The values of minimum optical phonon frequency and minimum direct gap in this table are calculated, not measured. They come from PBEsol runs in VASP for 11 crystals of space group Cmcm.

| crystal | min. optical phonon at Γ (cm⁻¹) | minimum direct gap (eV) |
|---|---|---|
| Li2TeO4 | 37.4 | 2.03 |
| LiAgS | 24.8 | 2.06 |
| CsCu2Cl3 | −32.4 | 1.94 |
| BaSO4 | 30.5 | 5.80 |
| K2CrO4 | −40.8 | 3.10 |
| TlCuO | −110.5 | 0.23 |
| Ga2O3 | −52.3 | 1.49 |
| NaMgF3 | 103.7 | 6.73 |
| AgBF4 | 10.7 | 3.10 |
| LiI | 43.4 | 4.17 |
| TlAg2I3 | 18.7 | 2.02 |

Crystals with a larger minimum direct gap mostly have a higher minimum optical phonon frequency as well. The tendency has exceptions. K2CrO4 has a larger minimum direct gap than TlAg2I3, at 3.10 eV against 2.02 eV. Yet its minimum optical phonon frequency is lower, at −40.8 cm⁻¹ against 18.7 cm⁻¹. The minimum optical phonon frequency is highest for NaMgF3, with 103.7 cm⁻¹. It is lowest for TlCuO, with −110.5 cm⁻¹. The 5 crystals that contain oxygen have a mean minimum optical phonon frequency of −27.1 cm⁻¹. The others have a mean of 28.1 cm⁻¹.

Imaginary phonon frequencies are given here as negative numbers. A frequency of this kind means that the structure is unstable in this form.